**Point defects in crystals that contain potassium: calculated defect formation energy, maximum gap near the Fermi level and maximum shift of a host atom**

For 7 point defects in crystals that contain potassium, the defect formation energy, maximum gap near the Fermi level and maximum shift of a host atom given in the table were obtained from PBEsol calculations performed with GPAW 26.7.0.

```
crystal   crystal structure                                                                      defect  defect formation energy (eV)  max. gap near the Fermi level (eV)  max. shift of a host atom (Å)
KLiTe                P4/nmm  Te interstitial, +1.5% biaxial strain in the (001) plane, cell of 25 atoms                           1.5                                1.53                          1.121
K3ZnH5               I4/mcm                                                Zn vacancy, cell of 35 atoms                           3.2                                2.26                          0.899
K2NiF4               I4/mmm                                            H interstitial, cell of 29 atoms                           1.6                                0.75                          0.761
RbKMg2F6             P4/mmm                                          K-on-Mg antisite, cell of 30 atoms                           7.6                                7.38                          0.297
CsK3IBr3              Pm-3m                                                Cs vacancy, cell of 31 atoms                           4.9                                4.11                          0.079
RbKTiCl6              F-43m                                          K-on-Rb antisite, cell of 36 atoms                           0.1                                2.06                          0.025
K4NaCl5                I4/m                                            H interstitial, cell of 31 atoms                           2.3                                2.15                          0.024
```

In general, a higher defect formation energy goes along with a larger maximum gap near the Fermi level in this set. This trend does not hold for every pair, however. Of the H interstitial in K2NiF4 and the K-on-Rb antisite in RbKTiCl6, the H interstitial in K2NiF4 has the higher defect formation energy (1.6 eV against 0.1 eV), yet its maximum gap near the Fermi level (0.75 eV) is smaller than that of the K-on-Rb antisite in RbKTiCl6 (2.06 eV). Among the crystals in the table, the K-on-Mg antisite in RbKMg2F6 has the largest maximum gap near the Fermi level (7.38 eV), whereas the H interstitial in K2NiF4 has the smallest (0.75 eV).